**Crystals of four elements: mean nearest-neighbour distance, effective hole mass, effective electron mass and density**

For 8 crystals of four elements, the mean nearest-neighbour distance, effective hole mass, effective electron mass and density were calculated with PBE in GPAW 26.7.0. The values are given below.

| crystal | structure | mean nearest-neighbour distance (Å) | hole mass (mₑ) | electron mass (mₑ) | density (g/cm³) |
|---|---|---|---|---|---|
| Ge5Te3SeS | Cm | 2.69 | 0.241 | 0.194 | 5.54 |
| RbKPd3Te4 | Fdd2 | 2.91 | 0.718 | 0.512 | 5.49 |
| Cs2Au2IBr5 | Fmm2 | 2.83 | 0.187 | 0.210 | 5.10 |
| Al2Ga2Sb3As | Fmm2 | 2.58 | 0.084 | 0.115 | 4.64 |
| ScAl2InN4 | Ama2 | 1.96 | 1.693 | 0.258 | 4.37 |
| Ca2ZrTiO6 | Fm-3m | 2.14 | 1.266 | 0.609 | 4.07 |
| Al3InAs2P2 | Pmm2 | 2.45 | 0.244 | 0.306 | 3.60 |
| Na2NbPS6 | R3 | 2.24 | 1.660 | 0.853 | 2.32 |

A tendency is seen for the mean nearest-neighbour distance to be larger in crystals whose density is higher. An exception is ScAl2InN4: its density is higher than that of Al3InAs2P2 (4.37 g/cm³ against 3.60 g/cm³), yet its mean nearest-neighbour distance is smaller (1.96 Å against 2.45 Å). Mean nearest-neighbour distance: maximum for RbKPd3Te4 (2.91 Å), minimum for ScAl2InN4 (1.96 Å).